**Results for crystals of space group P6_3/mmc: Young's modulus and transverse speed of sound**

For 8 crystals of space group P6_3/mmc, I calculated the Young's modulus and transverse speed of sound with SevenNet-l3i5 in SevenNet, and the results are in the table below.

```
crystal	Young's modulus (GPa)	transverse speed of sound (km/s)
Ta2Al3Ir	157.6	2.268
LaRu3SiGe	145.7	2.488
GaBiO3	122.0	2.392
Li2S	31.4	2.539
AlPt2	77.8	1.330
NiPtSi	143.8	2.054
Zn4AlInO7	132.9	3.000
Hf2SN2	166.7	2.543
```

- Between the transverse speed of sound and the Young's modulus there is no clear connection in these results.
- Hf2SN2 has the highest Young's modulus in the table, at 166.7 GPa, and Li2S the lowest, at 31.4 GPa.
- Li2S and Hf2SN2 have nearly the same transverse speed of sound (2.539 km/s and 2.543 km/s), but clearly different values of the Young's modulus: 31.4 GPa against 166.7 GPa.